### Computed maximum atomic spin moments of crystals that contain copper

For 9 crystals that contain copper, the table reports the maximum atomic spin moments. These are calculated values: FLEUR was used with PBEsol throughout. All crystal structures in this set come from an earlier relaxation with PBE. The column with the mean atomic mass is derived from the formula of each crystal rather than calculated.

```
crystal              max. spin moment of an atom (μB)  mean atomic mass (u)
Ga2CuO4 (spinel)                                 0.00                    38
BaCu3Ru4O12 (Im-3)                               0.00                    46
Ni2Cu3PtIr3 (P31m)                               0.52                   120
Al4CoNiCu2 (P4/mmm)                              0.52                    44
Ni5Cu (Cm)                                       0.64                    60
Co5Cu (Cm)                                       1.69                    60
AlCoCu2 (P-3m1)                                  1.72                    53
Fe2NiCuPt4 (P4/mmm)                              3.24                   127
MnCuSb (I-4m2)                                   3.91                    80
```

There is a tendency, with some exceptions, for the mean atomic mass to be higher in crystals where the maximum atomic spin moment is larger. Not every pair follows the trend. AlCoCu2, whose maximum atomic spin moment is larger than that of Ni2Cu3PtIr3 (1.72 μB versus 0.52 μB), has a mean atomic mass of 53 u, which is lower than the 120 u found for Ni2Cu3PtIr3.